### Point defects in crystals that contain hydrogen: change in volume per atom, distance to the site's neighbours and maximum atomic spin moment

Calculations with PBE, carried out in GPAW, provide the change in volume per atom, distance to the site's neighbours and maximum atomic spin moment of the 8 point defects in crystals that contain hydrogen listed in the table below.

| crystal | crystal structure | defect | change in volume (%) | mean distance to neighbours (Å) | max. spin moment of an atom (μB) |
|---|---|---|---|---|---|
| H4NF | P6_3mc | C-doped, cell of 36 atoms | 7.398 | 1.23 | 0.26 |
| NaH | I4/mmm | Ba-doped, +1% biaxial strain in the (001) plane, cell of 32 atoms | 4.056 | 2.62 | 0.07 |
| NaH2N | Fddd | C-doped, cell of 32 atoms | 1.870 | 1.12 | 0.25 |
| BaNaPdH3 | P6_3/mmc | Sr-doped, cell of 36 atoms | 1.812 | 2.58 | 0.04 |
| NaLi3H4 | Pm-3m | Hg-doped, cell of 64 atoms | 1.777 | 2.21 | 0.26 |
| RbNaHI | P4mm | 12.5% Te | -0.185 | 3.21 | 0.28 |
| CaH2 | Pnma | Cu-doped, cell of 24 atoms | -0.299 | 2.25 | 0.29 |
| LiH | rock salt | 6.25% Ni | -2.384 | 1.80 | 0.71 |

Among these crystals, the maximum atomic spin moment is largest for LiH with 6.25% Ni (0.71 μB) and smallest for Sr-doped BaNaPdH3 (0.04 μB). On the whole, the change in volume per atom is smaller where the maximum atomic spin moment is larger.

The tendency does not hold for C-doped H4NF and Sr-doped BaNaPdH3. The maximum atomic spin moment is 0.26 μB for C-doped H4NF and 0.04 μB for Sr-doped BaNaPdH3, but the change in volume per atom of C-doped H4NF, 7.398 %, is larger than the 1.812 % of Sr-doped BaNaPdH3. The 5 crystals that contain sodium have a mean maximum atomic spin moment of 0.18 μB, against 0.42 μB for the remaining crystals.